## Crystals of space group P-62m: effective electron mass, volume per atom, minimum direct gap and formation energy

The following 8 crystals of space group P-62m were calculated with r2SCAN in VASP, and the table reports their effective electron mass, volume per atom, minimum direct gap and formation energy.

```
crystal   electron mass (mₑ)  volume per atom (Å³)  minimum direct gap (eV)  formation energy (eV/atom)
Zn2SnF6                0.493                  13.9                      3.8                     -2.4053
KS                     0.508                  30.5                      2.2                     -1.1208
K5NaS3                 0.349                  32.6                      1.9                     -1.0841
K5LiSe3                0.333                  35.3                      1.9                     -1.1859
K5CuSe3                0.292                  35.5                      0.9                     -1.0136
Rb5NaSe3               0.302                  41.0                      1.5                     -1.1141
K5NaTe3                0.277                  43.9                      1.6                     -1.0437
Cs5NaSe3               0.353                  46.1                      1.6                     -1.1557
```

There is a general tendency for the minimum direct gap to decrease as the volume per atom increases, with some departures from it. One departure concerns Cs5NaSe3 and K5CuSe3. The volume per atom is 46.1 Å³ for Cs5NaSe3 and 35.5 Å³ for K5CuSe3, while the minimum direct gap is 1.6 eV and 0.9 eV respectively, so the minimum direct gap of Cs5NaSe3 is larger despite the larger volume per atom. Splitting the table by whether the crystals contain sodium gives mean volumes per atom of 40.9 Å³ for those 4 and 28.8 Å³ for the rest. The volume per atom is largest for Cs5NaSe3 and smallest for Zn2SnF6, with values of 46.1 Å³ and 13.9 Å³ respectively.